# Calculated c-axis Drude plasma energy, mean nearest-neighbour distance and formation energy for crystals of space group P3m1

What follows is a table of 9 crystals of space group P3m1. The c-axis Drude plasma energy, mean nearest-neighbour distance and formation energy in it were calculated at the PBEsol level with the unnamed plane-wave code.

| crystal | c-axis Drude plasma energy (eV) | mean nearest-neighbour distance (Å) | formation energy (eV/atom) |
|---|---|---|---|
| CuAg2Ru | 5.14 | 2.65 | 0.289 |
| Cu2AgIr | 5.63 | 2.57 | 0.181 |
| AgSb | 5.23 | 2.89 | 0.153 |
| HfWMoC3 | 5.10 | 2.19 | −0.287 |
| HfNbWC3 | 4.93 | 2.21 | −0.530 |
| Al3AsN2 | 3.70 | 1.99 | −0.755 |
| ZrNbN | 3.13 | 2.20 | −1.148 |
| HfNbN | 2.93 | 2.20 | −1.183 |
| TiNbN | 2.71 | 2.10 | −1.229 |

If you sort by c-axis Drude plasma energy, Cu2AgIr comes out on top with 5.63 eV and TiNbN at the bottom with 2.71 eV. On the whole, c-axis Drude plasma energy and formation energy rise together here. Where the c-axis Drude plasma energy is higher, the formation energy is usually higher as well. Cu2AgIr and CuAg2Ru go against the trend. The c-axis Drude plasma energy is higher for Cu2AgIr (5.63 eV versus 5.14 eV), but the formation energy of Cu2AgIr (0.181 eV/atom) is lower than that of CuAg2Ru (0.289 eV/atom). Among the 4 crystals that contain nitrogen, the mean c-axis Drude plasma energy is 3.12 eV. The remaining crystals give 5.21 eV. The series TiNbN 2.71 eV, ZrNbN 3.13 eV, HfNbN 2.93 eV swaps a single element for the next one down its group, but the c-axis Drude plasma energy neither rises nor falls all the way.